The in-plane Young's modulus and mean nearest-neighbour distance shown here for 8 sheets that contain tin come from LDA calculations run in CP2K.

| crystal | in-plane Young's modulus (N/m) | mean nearest-neighbour distance (Å) |
|---|---|---|
| ScSnSbS4 | 101.87 | 2.637 |
| SnS2 | 77.01 | 2.549 |
| GeSn2Se6 | 71.65 | 2.606 |
| GeSnPI | 66.58 | 2.599 |
| ZnSnS2 | 61.80 | 2.400 |
| SnTe | 54.70 | 2.858 |
| SnSe | 40.95 | 2.665 |
| SnS | 33.10 | 2.539 |

The largest mean nearest-neighbour distance in the table belongs to SnTe, at 2.858 Å, and the smallest mean nearest-neighbour distance belongs to ZnSnS2, at 2.400 Å. Sorting by in-plane Young's modulus doesn't bring the mean nearest-neighbour distance into any clear order here.